Calculations with r2SCAN in the unnamed plane-wave code provide the maximum gap near the Fermi level and change in volume per atom of the 15 point defects in crystals that contain barium shown in the table below.

```
crystal,crystal structure,defect,max. gap near the Fermi level (eV),change in volume (%)
BaAgSeF,P4/nmm,"Sr-doped, cell of 32 atoms",1.713,-1.2
Ba2SrTi3O9,Pmm2,8.33% Ta,2.361,0.0
Ba3Nb2O8,R-3m,12.5% S,4.211,10.2
BaSrHfTiO6,F-43m,"La-doped, cell of 40 atoms",3.161,-0.5
BaSrTi2O6,R3m,"Ni-doped, cell of 40 atoms",0.847,-1.6
BaSnO3,cubic perovskite,8.33% S,0.772,6.5
Ba3V2O8,R-3m,12.5% P,1.306,15.5
BaNi2As2O8,R-3,"Al-doped, cell of 52 atoms",2.532,0.2
BaNiO2,Cmcm,"Cu-doped, cell of 32 atoms",0.414,0.3
Ba2I2O,Ibam,"Cl-doped, cell of 50 atoms",3.367,1.2
BaY2O4,spinel,"Ca-doped, cell of 56 atoms",3.960,-1.3
BaMg2P2O8,R-3,25% As,5.435,2.0
BaSi2,Pnma,"Ni-doped, cell of 24 atoms",0.303,-1.3
BaScCuSe3,Cmcm,25% Pb,0.880,5.4
BaZn2O3,Immm,10% In,1.773,3.1
```

The maximum gap near the Fermi level is largest for BaMg2P2O8 with 25% As, at 5.435 eV, and smallest for Ni-doped BaSi2, at 0.303 eV. Within this set of crystals, the change in volume per atom does not appear to depend on the maximum gap near the Fermi level in any systematic way. Separating out the 12 crystals that contain oxygen gives a mean maximum gap near the Fermi level of 2.512 eV for this group and 0.965 eV for the others.